## Calculated shear modulus, bulk modulus and formation energy of crystals of space group P-4m2

We calculated the shear modulus, bulk modulus and formation energy of 12 crystals of space group P-4m2 with PET-OMAD-S, using UPET, and collected the results in the table below.

| crystal | shear modulus (GPa) | bulk modulus (GPa) | formation energy (eV/atom) |
|---|---|---|---|
| SiPb3 | 10.7 | 35.20 | 0.3797 |
| NaAgHgTe2 | 12.3 | 37.15 | -0.2553 |
| InAlSb2 | 24.1 | 46.39 | -0.0891 |
| Zn6Te3SeS2 | 27.0 | 57.96 | -0.5420 |
| CdHgS2 | 15.8 | 59.33 | -0.4077 |
| Ga3InAs4 | 31.8 | 60.43 | -0.2699 |
| Be4Te3Se | 41.7 | 62.92 | -0.4410 |
| Si6GeSn4C | 31.0 | 70.86 | 0.3407 |
| Al3InAs2N2 | 39.1 | 108.38 | -0.5414 |
| Nb6GaSb | 65.4 | 156.75 | -0.2651 |
| TaNbC2 | 63.8 | 219.99 | -0.0138 |
| TaAl2W5 | 117.6 | 233.16 | -0.0624 |

Crystals with a higher bulk modulus tend to have a higher shear modulus as well, though not in every case. For CdHgS2 against InAlSb2 it works the other way: the higher bulk modulus belongs to CdHgS2 (59.33 GPa against 46.39 GPa), but the shear modulus of CdHgS2 is lower (15.8 GPa against 24.1 GPa).